Calculations with PBEsol in VASP supplied the density of states near the Fermi level and defect formation energy shown for the 11 point defects in crystals that contain niobium in this table.

```
crystal     crystal structure                                      defect  DOS within 0.4 eV of the Fermi level (states/eV per atom)  defect formation energy (eV)
NbW3                     Cmmm          W-on-Nb antisite, cell of 36 atoms                                                       0.45                         −0.19
Ta2NbC3                 P-3m1         Nb-on-Ta antisite, cell of 24 atoms                                                       0.32                          0.05
TaNbSe2S2                   –   Se-on-S antisite, sheet, cell of 36 atoms                                                       0.50                          0.40
Ta2NbAl12W               Pmmm          W-on-Ta antisite, cell of 32 atoms                                                       0.30                          0.89
ZrTiNbN3                 I4mm         Nb-on-Zr antisite, cell of 30 atoms                                                       0.42                          1.31
Nb4GaSe8                F-43m           Ga interstitial, cell of 27 atoms                                                       0.40                          1.46
Ti2TaNbB8                Pmmm   B vacancy (site 1 of 2), cell of 23 atoms                                                       0.17                          1.53
NbAl10Mo                 P312  Al vacancy (site 3 of 5), cell of 35 atoms                                                       0.34                          2.12
TiNbCo4                 F-43m                Co vacancy, cell of 23 atoms                                                       1.47                          2.20
Zr2Nb3CN4                  Cm   N vacancy (site 3 of 4), cell of 29 atoms                                                       0.35                          2.62
NbVN2                    Pmm2            N interstitial, cell of 33 atoms                                                       0.20                          3.03
```

Across these crystals, knowing the defect formation energy says little about the density of states near the Fermi level. Averaged over the 3 crystals that contain nitrogen, the defect formation energy is 2.32 eV, against 1.06 eV for the rest. Of the crystals in the table, the N interstitial in NbVN2 has the highest defect formation energy, at 3.03 eV, and the W-on-Nb antisite in NbW3 has the lowest, at −0.19 eV. These are neutral defects, and each energy refers to exchanging atoms with the pure elements.